This page collects 7 crystals that contain arsenic together with their band gaps, which we calculated with HISS+SOC using the unnamed plane-wave code. The crystal structures used here had been relaxed beforehand with r2SCAN. The mean atomic mass is not a result of the calculations but follows directly from the chemical formula.

| crystal | structure | mean atomic mass (u) | band gap (eV) |
|---|---|---|---|
| B5SbAs3P | R3m | 43.16 | 1.249 |
| Al5SbAs3P | R3m | 51.24 | 1.016 |
| Ga5Sb2As3 | Imm2 | 81.69 | 0.903 |
| InAs | zinc blende | 94.87 | 0.565 |
| In5SbAs3P | R3m | 95.16 | 0.000 |
| In7Sb3As4 | R3m | 104.91 | 0.000 |
| W3As4 | I4/mmm | 121.60 | 0.000 |

InAs and In5SbAs3P match closely in mean atomic mass (94.87 u versus 95.16 u) but are well apart in band gap, where InAs has 0.565 eV and In5SbAs3P has 0.000 eV. Sorting the table by mean atomic mass shows the band gap mostly falling, so crystals with a higher mean atomic mass usually have a smaller band gap. Splitting the table helps here: the 3 crystals that contain indium reach a mean band gap of 0.188 eV, and the remaining ones 0.792 eV.